### Volume per atom, Debye temperature, bulk modulus and Young's modulus of crystals that contain scandium

For 10 crystals that contain scandium, the table gives the volume per atom, Debye temperature, bulk modulus and Young's modulus as calculated with PBEsol in Quantum ESPRESSO.

```
crystal   structure  volume per atom (Å³)  elastic Debye temperature (K)  bulk modulus (GPa)  Young's modulus (GPa)
ScAlAu2     Heusler                  17.2                            200               131.9                  74.27
ScZrRu2      P4/mmm                  16.3                            404               182.0                 212.50
Sc2CuRu      P4/mmm                  16.1                            388               129.2                 148.93
Sc3TiRu4      Im-3m                  15.3                            414               175.6                 198.89
ScAlIr2      P4/mmm                  14.7                            374               211.4                 253.80
YScO3           R-3                  12.8                            549               163.5                 184.12
Sc3AlN4        Imm2                  12.3                            650               174.9                 195.49
YSc2InN4         Cm                  12.3                            636               187.0                 289.38
Y2ScAlO6        R-3                  11.2                            584               155.4                 203.47
Sc2AsPO8      I-4m2                  11.1                            643               159.2                 194.93
```

In most cases, a crystal with a larger volume per atom has a lower Debye temperature. ScZrRu2 goes against this tendency. Its volume per atom is larger than that of ScAlIr2 (16.3 Å³ against 14.7 Å³), yet its Debye temperature, 404 K, is higher than the 374 K of ScAlIr2. For the 3 crystals that contain oxygen, the volume per atom averages 11.7 Å³. The other crystals average 14.9 Å³.

Some of the crystals here exist only on paper, and calculations such as these do not reveal which of them can be made.